### Band gap and formation energy of crystals of space group I-42m that contain phosphorus

This table gathers calculated values of band gap and formation energy for 6 crystals of space group I-42m that contain phosphorus. The calculations used PBE and were run in VASP. The mean atomic mass is not a calculated result but follows directly from the formula.

```
crystal	band gap (eV)	formation energy (eV/atom)	mean atomic mass (u)
Na3PO4	3.82	-2.174	20.49
Li3PS4	2.80	-0.940	22.50
Na3PS4	2.74	-0.839	28.52
K3PS4	2.56	-0.904	34.56
Ga4As3P	0.50	-0.364	66.83
NiPb3P4	0.00	0.092	100.52
```

Each step up in the band gap is a step down in the mean atomic mass, for every crystal in the table. The mean band gap comes to 2.70 eV across the 3 crystals that contain sulfur, and to 1.44 eV across the others. The band gap ranges from 0.00 eV for NiPb3P4 to 3.82 eV for Na3PO4.